## Table of elastic constant C13, density, elastic constant C11 and Poisson's ratio for crystals of three elements

The following data cover 10 crystals of three elements. For each, the table gives the elastic constant C13, density, elastic constant C11 and Poisson's ratio, calculated with PBEsol in VASP 6.6.1.

\begin{tabular}{lrrrr}
\hline
crystal & C13 (GPa) & density (g/cm³) & C11 (GPa) & Poisson's ratio \\
\hline
TaW2Mo3 (P4/mmm) & 171.62 & 14.7 & 509.5 & 0.30 \\
Cu3AuO2 (R-3m) & 128.65 & 8.5 & 136.6 & 0.48 \\
ZnCdO2 (P-4m2) & 116.44 & 6.3 & 170.3 & 0.41 \\
ZnCd2N2 (I4/mmm) & 67.25 & 7.3 & 178.7 & 0.38 \\
MgHgO2 (R-3m) & 58.33 & 8.0 & 145.9 & 0.38 \\
LuIn2Si (P4/mmm) & 56.73 & 8.6 & 117.2 & 0.31 \\
AlGaS3 (R3c) & 56.45 & 3.7 & 171.0 & 0.30 \\
AlAgSe2 (I-42d) & 54.08 & 5.0 & 80.6 & 0.37 \\
SrAl2C2 (P-3m1) & 48.59 & 3.9 & 269.2 & 0.16 \\
NaAlSi (P4/nmm) & 20.02 & 2.1 & 72.1 & 0.29 \\
\hline
\end{tabular}

The density ranges from 2.1 g/cm³ for NaAlSi to 14.7 g/cm³ for TaW2Mo3. As a rule, crystals with a higher density also have a higher elastic constant C13, though the tendency is not strict. LuIn2Si and ZnCdO2 show an exception. The density is higher for LuIn2Si (8.6 g/cm³, against 6.3 g/cm³ for ZnCdO2), yet the elastic constant C13 of LuIn2Si is lower: 56.73 GPa against 116.44 GPa. Cu3AuO2 and LuIn2Si have nearly the same density (8.5 g/cm³ and 8.6 g/cm³), but clearly different elastic constants C13: 128.65 GPa and 56.73 GPa.